## Values of maximum atomic spin moment and gap between filled and empty levels for a set of point defects in crystals that contain oxygen

We look at 11 point defects in crystals that contain oxygen in this table. The columns hold the maximum atomic spin moment and gap between filled and empty levels. Every value was calculated with GPAW using HSE06@PBE. A note on structures. These were relaxed with PBEsol before the calculations here.

| crystal | crystal structure | defect | max. spin moment of an atom (μB) | gap between filled and empty levels (eV) |
|---|---|---|---|---|
| Sr2CaTeO6 | P2_1/c | 8.33% N | 0.272 | 1.88 |
| PdSeO4 | C2/c | 16.7% Ag | 0.398 | 1.41 |
| Li2NbAsO6 | R3 | Mo-doped, cell of 40 atoms | 0.626 | 1.58 |
| SiGeO4 | P2_1 | F interstitial, cell of 25 atoms | 0.375 | 2.54 |
| LiAlO2 | R-3m | Pb-doped, +1% biaxial strain in the (0001) plane, cell of 52 atoms | 0.255 | 1.23 |
| In2SiGeO7 | Cm | 16.7% Mg | 0.180 | 1.06 |
| Al2O3 | C2/m | 8.33% N | 0.279 | 3.45 |
| HfO2 | P2_1/c | Nb-doped, cell of 24 atoms | 0.657 | 1.40 |
| NaHO | P2_1/m | 25% F, +0.75% biaxial strain in the (010) plane | 0.181 | 2.36 |
| Si3GeO8 | C2/m | 6.25% N | 0.292 | 2.93 |
| ZrHfO4 | P2_1/m | Hf vacancy, cell of 23 atoms | 0.686 | 2.25 |

In this table, knowing the maximum atomic spin moment of a crystal tells you little about its gap between filled and empty levels. The two are not clearly linked.